### Table of electron affinity, ionisation energy and minimum direct gap for films with (010) faces

For 11 films with (010) faces, the electron affinity, ionisation energy and minimum direct gap were calculated with HSE06 in VASP 6.6.1 and collected in the table below. Before these calculations, all structures were relaxed with r2SCAN.

```
crystal           crystal structure    film  electron affinity (eV)  ionisation energy (eV)  minimum direct gap (eV)
YScInN3(010)                   Imm2   7.0 Å                   2.091                   4.344                    2.523
ScTaO4(010)                     P-1  15.3 Å                   1.176                   4.567                    3.391
AlIn2SbP2(010)                 Imm2  10.7 Å                   3.950                   4.996                    1.300
ScAlN2(010)                  Pna2_1  13.7 Å                   1.646                   5.316                    3.670
Zn2CdHg3Te6(010)                 Cm  20.1 Å                   4.136                   5.423                    1.288
Ga3In2As5(010)                   Cm   4.1 Å                   3.329                   5.586                    2.404
Zn5Te4Se(010)                    Cm   8.5 Å                   3.081                   5.835                    2.755
MgGeP2(010)                  Pna2_1   8.2 Å                   3.821                   5.976                    2.339
Al3InN4(010)                     Cm   8.0 Å                   3.381                   6.089                    2.728
MgSc2GeO6(010)               P2_1/c  10.6 Å                   2.789                   7.422                    4.633
PbO2(010)                      Pbcn   5.9 Å                   6.977                   8.502                    1.536
```

Of all entries, PbO2(010) had the largest electron affinity, at 6.977 eV, and ScTaO4(010) the smallest, at 1.176 eV. Where the electron affinity was larger, the minimum direct gap was mostly smaller.

An example that did not follow was Zn5Te4Se(010) against YScInN3(010). The electron affinity was 3.081 eV for Zn5Te4Se(010) and 2.091 eV for YScInN3(010), yet the minimum direct gap of Zn5Te4Se(010) (2.755 eV) was larger than that of YScInN3(010) (2.523 eV). The mean electron affinity was 1.925 eV for the 4 crystals that contain scandium and 4.096 eV for the rest.